### Computed surface energy and mean nearest-neighbour distance for a set of films that contain silicon

For 13 films that contain silicon, the surface energy and mean nearest-neighbour distance were calculated with PET-OMat-S. The program used was UPET 0.3.1. The table below shows the results.

| crystal | crystal structure | film | surface energy (J/m²) | mean nearest-neighbour distance (Å) |
|---|---|---|---|---|
| Ni2SiGe(001) | P2_1 | 4.7 Å | 0.647 | 2.35 |
| CoCuSi2(100) | Pmn2_1 | 5.1 Å | 1.481 | 2.26 |
| TaSiC2(11-20) | R3m | 4.8 Å | 1.918 | 1.90 |
| CoMoSi(110) | half-Heusler | 9.7 Å | 1.869 | 2.34 |
| HfSiS(100) | P4/nmm | 7.0 Å | 1.488 | 2.53 |
| SiO2(100) | rutile | 8.4 Å | 0.997 | 1.74 |
| Co2NiSi6(11-20) | P-3m1 | 5.7 Å | 1.572 | 2.30 |
| GdNiSi(100) | P4/nmm | 8.0 Å | 1.104 | 2.47 |
| MoSiGe(110) | I4mm | 4.6 Å | 1.663 | 2.54 |
| WSi2(110) | I4/mmm | 13.6 Å | 2.023 | 2.56 |
| PdPtSi2(010) | Pmc2_1 | 12.2 Å | 1.759 | 2.42 |
| ScCo2Si2(100) | I4/mmm | 3.7 Å | 2.054 | 2.31 |
| W2SiGe(11-20) | P-6m2 | 6.3 Å | 1.489 | 2.53 |

Of all crystals in the table, ScCo2Si2(100) has the highest surface energy and Ni2SiGe(001) the lowest. For these crystals, the mean nearest-neighbour distance and the surface energy are not related in any obvious way. The mean nearest-neighbour distance of Ni2SiGe(001) is 2.35 Å and that of CoMoSi(110) is 2.34 Å, almost the same. Their surface energies, 0.647 J/m² and 1.869 J/m², differ clearly.